In this section I turn to 6 indium vacancies. Their outward shift of the neighbours and maximum shift of a host atom, as listed below, come from calculations with PBEsol that I carried out in VASP 6.6.1.

```
crystal	crystal structure	defect	mean outward shift of neighbours (Å)	max. shift of a host atom (Å)
Al3InSb4	Amm2	In vacancy, cell of 31 atoms	-0.444	0.5
Mg2AlIn3O8	R-3m	In vacancy, cell of 27 atoms	0.152	0.2
ScInN2	P2/m	In vacancy (site 2 of 2), cell of 23 atoms	0.106	0.1
AlGaInSb3	P3m1	In vacancy, cell of 23 atoms	-0.464	0.5
AlGa2In3As6	P3m1	In vacancy (site 3 of 3), cell of 35 atoms	-0.409	0.5
AlIn3O6	R3	In vacancy (site 2 of 3), cell of 39 atoms	0.169	0.4
```

By and large, outward shift of the neighbours and maximum shift of a host atom run against each other in this table. Consider the In vacancy in AlIn3O6 and the In vacancy in ScInN2. The outward shift of the neighbours is 0.169 Å for the In vacancy in AlIn3O6 and 0.106 Å for the In vacancy in ScInN2, so the In vacancy in AlIn3O6 has the larger outward shift of the neighbours. Its maximum shift of a host atom, however, is larger: 0.4 Å, as against 0.1 Å.